The following change in volume per atom, maximum gap near the Fermi level and distance to the site's neighbours values were obtained from VASP calculations with PBE. The set comprised 12 point defects in crystals that contain silicon.

| crystal | crystal structure | defect | change in volume (%) | max. gap near the Fermi level (eV) | mean distance to neighbours (Å) |
|---|---|---|---|---|---|
| Zr3Si3N8 | R3 | B-doped, cell of 28 atoms | -1.220 | 1.893 | 1.73 |
| SnSiO4 | C222_1 | Ge-doped, cell of 24 atoms | -2.720 | 3.119 | 1.76 |
| SiO2 | P4_2/mnm | Al-doped, cell of 24 atoms | 1.730 | 5.067 | 1.87 |
| Si2GeN4 | Cc | O-doped, cell of 28 atoms | 1.525 | 2.768 | 1.88 |
| SiGe5N8 | Pm | 12.5% O | 3.636 | 1.045 | 1.91 |
| Si2C3 | I-4m2 | 8.33% B | 2.005 | 0.679 | 1.93 |
| SiC | Imm2 | 25% N, +2.25% biaxial strain in the (110) plane | -1.750 | 1.079 | 1.94 |
| Si3SnC4 | R3m | Ge-doped, cell of 32 atoms | -2.119 | 0.682 | 1.97 |
| SiSn3O8 | Cmmm | Sb-doped, cell of 24 atoms | 1.574 | 0.378 | 2.09 |
| Si3Ge2 | R3m | 5.56% B | -3.058 | 0.535 | 2.10 |
| ZrSi5N8 | I-4 | Bi-doped, cell of 28 atoms | 4.440 | 1.670 | 2.23 |
| Si2Ge | C2/m | 25% Ga | 0.317 | 0.307 | 2.44 |

As a rule, where the maximum gap near the Fermi level was larger, the distance to the site's neighbours was smaller. Bi-doped ZrSi5N8 and Si2C3 with 8.33% B went against this trend. Bi-doped ZrSi5N8 had the larger maximum gap near the Fermi level of the two (1.670 eV against 0.679 eV), yet its distance to the site's neighbours was larger: 2.23 Å against 1.93 Å. The largest distance to the site's neighbours in the table belonged to Si2Ge with 25% Ga, at 2.44 Å, and the smallest to B-doped Zr3Si3N8, at 1.73 Å.